We calculated the minimum direct gap, volume per atom and effective electron mass of 10 crystals of four elements with r2SCAN in VASP 6.6.1 and give the results in the table. Unlike the other columns, the mean atomic mass comes from the formula, not from the calculations. Some of these crystals exist only on paper. Calculations like these do not show which of them can be made.

```
crystal       structure  minimum direct gap (eV)  mean atomic mass (u)  volume per atom (Å³)  electron mass (mₑ)
InAgSeS      I2_12_12_1                      0.6                    83                26.205               0.097
Al2Ga2InSb5          Cm                      0.8                    92                30.325               0.054
BaTiAl2O6        P4/mmm                      1.1                    34                10.268               1.046
AlCuNF             P3m1                      1.6                    31                11.686               0.498
ZnPb3Se2S2         P3m1                      1.9                   114                31.814               0.534
Cd4Si3GeN8           P1                      2.3                    45                12.213               0.276
Sr3ZrTi2O9       P4/mmm                      2.5                    40                12.806               0.687
BaMgTe2O7          Ama2                      2.7                    48                14.121               1.023
Li2WSnO6             R3                      3.5                    41                10.407               0.868
BaSrHf2O6          Imm2                      4.5                    68                14.040               0.586
```

Of the crystals in the table, ZnPb3Se2S2 has the largest volume per atom, 31.814 Å³, and BaTiAl2O6 the smallest, 10.268 Å³. As a tendency, the crystals with the higher mean atomic masses are also those with the larger volumes per atom, with some exceptions. This does not hold for BaTiAl2O6 against AlCuNF. With 34 u its mean atomic mass is higher than the 31 u of AlCuNF, but its volume per atom is smaller: 10.268 Å³ compared with 11.686 Å³. Taking only the 5 crystals that contain oxygen, the mean volume per atom comes to 12.328 Å³, against 22.449 Å³ for the remaining ones.